The table lists the effective electron mass and minimum optical phonon frequency of 7 crystals that contain antimony, calculated with PBEsol in GPAW. Mean atomic masses are obtained from the formula and are not results of the calculations.

| crystal | structure | electron mass (mₑ) | mean atomic mass (u) | min. optical phonon at Γ (cm⁻¹) |
|---|---|---|---|---|
| InAlSb2 | P-4m2 | 0.04 | 96.33 | 47.6 |
| Al5Sb2As3 | Imm2 | 0.33 | 60.32 | 55.4 |
| Al3SbAs2 | Imm2 | 0.32 | 58.76 | 71.3 |
| LiMgSb | P6_3mc | 0.29 | 51.00 | 59.7 |
| Al4SbAsP2 | Pmm2 | 0.27 | 45.82 | 67.8 |
| B2SbP | P-4m2 | 0.31 | 43.59 | 203.0 |
| NaLi2Sb | Heusler | 0.27 | 39.66 | 140.1 |

Crystals with a higher mean atomic mass tend to have a lower minimum optical phonon frequency. The trend does not hold for Al3SbAs2 and LiMgSb. Although the mean atomic mass of Al3SbAs2 is higher (58.76 u compared with 51.00 u), its minimum optical phonon frequency is higher, at 71.3 cm⁻¹ against 59.7 cm⁻¹.

Values of the minimum optical phonon frequency lie between 47.6 cm⁻¹, for InAlSb2, and 203.0 cm⁻¹, for B2SbP. Separating the 4 crystals that contain aluminium from the rest gives a mean minimum optical phonon frequency of 60.5 cm⁻¹ for this group and 134.3 cm⁻¹ for the remainder.